## Maximum atomic spin moment and defect formation energy of point defects in crystals that contain titanium from calculation

We calculate the maximum atomic spin moment and defect formation energy of 8 point defects in crystals that contain titanium with PBE+D3(BJ), using VASP, and collect the results in the table below.

| crystal | crystal structure | defect | max. spin moment of an atom (μB) | defect formation energy (eV) |
|---|---|---|---|---|
| TiSnSe4 | P3m1 | Sn interstitial, cell of 25 atoms | 0.061 | 0.3 |
| TiWTe2S2 | P-6m2 | W-on-Ti antisite, cell of 24 atoms | 0.597 | 1.8 |
| TiAsCl | P3m1 | As vacancy, +1% biaxial strain in the (0001) plane, cell of 26 atoms | 0.539 | 2.1 |
| TiVI6 | P-31m | I vacancy, cell of 23 atoms | 2.315 | 2.1 |
| HfTiCl8 | P2 | Cl vacancy (site 3 of 4), cell of 29 atoms | 0.777 | 2.3 |
| TiCl3 | P6_3/mcm | Cl interstitial, cell of 25 atoms | 0.000 | 2.5 |
| ZrTiBr3Cl3 | P31m | Br vacancy, cell of 23 atoms | 0.802 | 3.5 |
| TiMoTeS3 | P3m1 | Te-on-Mo antisite, cell of 24 atoms | 0.125 | 4.2 |

Of all entries, the Te-on-Mo antisite in TiMoTeS3 shows the highest defect formation energy (4.2 eV) and the Sn interstitial in TiSnSe4 the lowest (0.3 eV). The maximum atomic spin moment goes up and down with no clear dependence on the defect formation energy. The defects here are neutral, and the pure elements serve as the reference for the exchanged atoms.